### Crystals that contain oxygen and their minimum direct gap and effective electron mass

I ran HSE06 calculations in the unnamed plane-wave code for 6 crystals that contain oxygen. The table gives their minimum direct gap and effective electron mass. I took structures that had already been relaxed with PBEsol. The mean atomic mass is simply taken from the composition.

| crystal | structure | minimum direct gap (eV) | electron mass (mₑ) | mean atomic mass (u) |
|---|---|---|---|---|
| SnO2 | P2_1/c | 2.151 | 0.262 | 50.2 |
| Sr4GeSnO8 | C2/m | 4.553 | 0.375 | 47.8 |
| GeO2 | P2_1/c | 5.020 | 0.415 | 34.9 |
| Lu2MgHfO6 | R3 | 6.344 | 0.439 | 64.9 |
| SiO2 | P2_1/c | 7.578 | 0.504 | 20.0 |
| MgHfAl2O6 | R3 | 6.941 | 0.653 | 35.3 |

The effective electron mass of MgHfAl2O6 is the largest here, 0.653 mₑ. The effective electron mass of SnO2 is the smallest, 0.262 mₑ. Crystals with a larger minimum direct gap mostly have a larger effective electron mass as well. It is a tendency, not a strict rule.

SiO2 is one case that doesn't fit. Its minimum direct gap of 7.578 eV is larger than the 6.941 eV of MgHfAl2O6. Its effective electron mass of 0.504 mₑ is smaller than the 0.653 mₑ of MgHfAl2O6. Only one element changes along SiO2 0.504 mₑ, GeO2 0.415 mₑ, SnO2 0.262 mₑ, going down a group. The effective electron mass falls at each step.